# Calculated effective electron mass and formation energy for crystals of 5 elements

This table collects calculated effective electron mass and formation energy for 11 crystals of 5 elements, obtained with PBEsol in VASP 6.6.1.

```
crystal         structure  electron mass (mₑ)  formation energy (eV/atom)
CdHg3Pb2Te4Se2         Cm                0.20                     −0.2340
MgZnAlCuTe4           I-4                0.12                     −0.4377
MgCuAgSiSe4           I-4                0.11                     −0.4952
Li2AlGaTe2Se2          P1                0.28                     −0.7854
Cd2H2BrClO2          P3m1                0.27                     −1.1139
MgAlIn3CdO8           R3m                0.23                     −1.9730
Ba4Zr2SnPbO12      I4/mmm                0.27                     −2.7273
BaSrZrSnO6         I4/mmm                0.32                     −2.8527
BaSrZrSnO6          F-43m                0.39                     −2.8694
BaSr2Zr2Nb2O12        R3m                0.53                     −3.1716
LuScTaNbO8             P2                2.62                     −3.2477
```

The effective electron mass and the formation energy tend to move in opposite directions: a larger effective electron mass usually goes with a lower formation energy. Compared with MgCuAgSiSe4, CdHg3Pb2Te4Se2 has a larger effective electron mass (0.20 mₑ against 0.11 mₑ) but a higher formation energy (−0.2340 eV/atom against −0.4952 eV/atom), which runs against the trend. For the 7 crystals that contain oxygen, the mean formation energy comes to −2.5651 eV/atom. The remaining crystals have a mean of −0.4881 eV/atom.